**Net spin moments per atom of crystals of space group P4/mmm**

We have now calculated the net spin moments per atom for 10 crystals of space group P4/mmm, using LDA in SIESTA, and the results are collected in the table. For the geometry, we relied on structures relaxed earlier with PBEsol. The mean atomic mass needs no calculation, since the formula fixes it.

```json
[
  {"crystal": "Sr2Mn2O5", "mean atomic mass (u)": 40.57, "net moment per atom (μB)": 0.8},
  {"crystal": "Co2NiAg", "mean atomic mass (u)": 71.11, "net moment per atom (μB)": 1.0},
  {"crystal": "Sr2ZrRuO6", "mean atomic mass (u)": 46.35, "net moment per atom (μB)": 0.0},
  {"crystal": "MnFeNi6", "mean atomic mass (u)": 57.87, "net moment per atom (μB)": 1.2},
  {"crystal": "Ti4CoNiRh2", "mean atomic mass (u)": 64.36, "net moment per atom (μB)": 0.1},
  {"crystal": "Fe5Co4Pt", "mean atomic mass (u)": 71.00, "net moment per atom (μB)": 2.1},
  {"crystal": "FeNi", "mean atomic mass (u)": 57.27, "net moment per atom (μB)": 1.6},
  {"crystal": "MnFePt6", "mean atomic mass (u)": 160.16, "net moment per atom (μB)": 1.1},
  {"crystal": "MnFePd6", "mean atomic mass (u)": 93.66, "net moment per atom (μB)": 1.1},
  {"crystal": "Fe5Co4Pd", "mean atomic mass (u)": 62.14, "net moment per atom (μB)": 2.1}
]
```

For the 6 crystals that contain iron, the net spin moment per atom comes to 1.5 μB on average, against 0.5 μB for the remaining ones. Across these crystals, the mean atomic mass does not follow the net spin moment per atom in any obvious direction.